Calculations with LDA in Quantum ESPRESSO yield the net spin moments per atom of 13 crystals of three elements, which the table collects. The structures entering these calculations are those obtained earlier by relaxation with r2SCAN. The column of mean atomic mass follows from the chemical formula and was not calculated.

<table>
<tr><th>crystal</th><th>structure</th><th>mean atomic mass (u)</th><th>net moment per atom (μB)</th></tr>
<tr><td>CsMnBi</td><td>P4/nmm</td><td>132.28</td><td>0.00</td></tr>
<tr><td>ZrFe6Ge6</td><td>P6/mmm</td><td>66.31</td><td>0.78</td></tr>
<tr><td>TiV3O8</td><td>P2/m</td><td>27.39</td><td>0.24</td></tr>
<tr><td>Cs2CoF6</td><td>Fm-3m</td><td>48.75</td><td>0.52</td></tr>
<tr><td>TiAlCu2</td><td>P4/mmm</td><td>50.49</td><td>0.00</td></tr>
<tr><td>HfVF6</td><td>Fm-3m</td><td>42.93</td><td>0.38</td></tr>
<tr><td>SrRuO3</td><td>I4/mcm</td><td>47.34</td><td>0.23</td></tr>
<tr><td>NiAuO2</td><td>R-3m</td><td>71.92</td><td>0.15</td></tr>
<tr><td>Ca2VO4</td><td>I4/mmm</td><td>27.87</td><td>0.11</td></tr>
<tr><td>KCoF3</td><td>P4/mmm</td><td>31.01</td><td>0.00</td></tr>
<tr><td>AlFeO3</td><td>R3c</td><td>26.16</td><td>0.98</td></tr>
<tr><td>RbFeF3</td><td>cubic perovskite</td><td>39.66</td><td>0.00</td></tr>
<tr><td>Rb2CoF6</td><td>Fm-3m</td><td>38.21</td><td>0.11</td></tr>
</table>

Taking the 3 crystals that contain iron as a group, their mean net spin moment per atom is 0.59 μB, against 0.17 μB for all others. No tendency connects the mean atomic mass with the net spin moment per atom among these crystals.